## Point defects in crystals that contain silicon: maximum gap near the Fermi level and maximum shift of a host atom

The table below lists the maximum gap near the Fermi level and maximum shift of a host atom of 20 point defects in crystals that contain silicon, calculated with PBEsol in the unnamed plane-wave code.

| crystal | crystal structure | defect | max. gap near the Fermi level (eV) | max. shift of a host atom (Å) |
|---|---|---|---|---|
| ScGaSiGeO7 | P1 | O vacancy (site 5 of 7), cell of 32 atoms | 3.4 | 0.632 |
| SiC4 | R-3m | Si vacancy, cell of 69 atoms | 0.9 | 0.259 |
| Sr3TaGa3Si2O14 | P321 | Sr interstitial, cell of 47 atoms | 2.4 | 1.999 |
| Th2SiGeO8 | I-4m2 | Si vacancy, cell of 47 atoms | 3.8 | 0.165 |
| Tl2SiF6 | Fm-3m | Tl vacancy, cell of 35 atoms | 4.6 | 0.310 |
| ZrHfSi2O8 | C2/m | O vacancy (site 4 of 4), cell of 35 atoms | 1.6 | 0.277 |
| ScInSiGeO7 | P1 | H interstitial, cell of 34 atoms | 3.1 | 0.746 |
| SiO2 | P3_121 | Li interstitial, cell of 28 atoms | 5.5 | 0.174 |
| Si4GeSnC4 | I-4 | Si vacancy, cell of 39 atoms | 0.5 | 1.918 |
| ThHfSi2O8 | I-4m2 | O interstitial, cell of 37 atoms | 4.1 | 0.686 |
| HfSi4C5 | I-4 | C interstitial, cell of 41 atoms | 0.5 | 0.706 |
| Si4SnC5 | Cm | Si vacancy (site 1 of 4), cell of 29 atoms | 0.6 | 0.245 |
| Si3Sn9O16 | C222 | Sn vacancy (site 2 of 3), cell of 27 atoms | 1.5 | 0.412 |
| TiSiN2O | Cc | Si-on-Ti antisite, cell of 40 atoms | 2.5 | 0.202 |
| SiGe | C2/c | Ge-on-Si antisite, cell of 64 atoms | 0.4 | 0.039 |
| Si2N2O | Cmc2_1 | N vacancy, cell of 29 atoms | 1.9 | 0.281 |
| TiSi2O6 | C222 | O vacancy (next to 2 Si), cell of 35 atoms | 3.7 | 0.347 |
| Si3Ge | R3m | Ge interstitial, +1% biaxial strain in the (0001) plane, cell of 53 atoms | 0.4 | 0.165 |
| TiSiC2 | R3m | C-on-Ti antisite, cell of 64 atoms | 0.8 | 0.361 |
| SiS | – | S-on-Si antisite, sheet, cell of 48 atoms | 0.3 | 0.585 |

Of the crystals in the table, the Sr interstitial in Sr3TaGa3Si2O14 has the largest maximum shift of a host atom, at 1.999 Å, and the Ge-on-Si antisite in SiGe has the smallest, at 0.039 Å. Within this table there is no discernible connection between the maximum shift of a host atom and the maximum gap near the Fermi level.